The table lists the minimum optical phonon frequency and shear modulus of 10 crystals of two elements, calculated with optB88-vdW in SIESTA.

| crystal | min. optical phonon at Γ (cm⁻¹) | shear modulus (GPa) |
|---|---|---|
| NbP (I4_1md) | 173.8 | 100.83 |
| Ti2Co (antifluorite) | 228.6 | 13.32 |
| Al3Rh (Cu3Au type) | 117.4 | 38.59 |
| WTe2 (P6_3/mmc) | 22.0 | 36.62 |
| NaBi (P4/mmm) | 106.3 | 14.94 |
| IrO2 (rutile) | 158.2 | 84.83 |
| CoSi2 (fluorite) | 312.2 | 62.12 |
| ZrO2 (P4_2/nmc) | 91.0 | 60.19 |
| TiPt3 (Cu3Au type) | 91.8 | 106.73 |
| IrPb (P6/mmm) | -102.7 | 42.89 |

Within this set, the minimum optical phonon frequency shows no consistent dependence on the shear modulus. In terms of minimum optical phonon frequency, CoSi2 (312.2 cm⁻¹) and IrPb (-102.7 cm⁻¹) mark the two ends of the range.

Imaginary phonon frequencies appear in the table as negative values. When one occurs, the structure cannot be regarded as stable in this form.